**Table of mean nearest-neighbour distance and Young's modulus for crystals of space group Pnma**

The following table holds calculated values. It gives the mean nearest-neighbour distance and Young's modulus for 9 crystals of space group Pnma. The calculations used SevenNet-0 in SevenNet 0.13.0.

```
crystal   mean nearest-neighbour distance (Å)  Young's modulus (GPa)
Ga2SiO5                                  1.72                    156
PtSi                                     2.44                     79
Pd2Si                                    2.43                     73
HfSO5                                    1.61                    103
NaFeAsO4                                 1.86                     68
LiScO2                                   2.02                    105
In2SiO5                                  1.81                    113
LiHgPO4                                  1.75                     38
MgGeO3                                   1.95                    255
```

The largest mean nearest-neighbour distance belongs to PtSi. The smallest mean nearest-neighbour distance belongs to HfSO5. Knowing the Young's modulus of a crystal here says little about its mean nearest-neighbour distance. In Young's modulus, HfSO5 and LiScO2 hardly differ (103 GPa and 105 GPa). In mean nearest-neighbour distance they differ clearly (1.61 Å and 2.02 Å).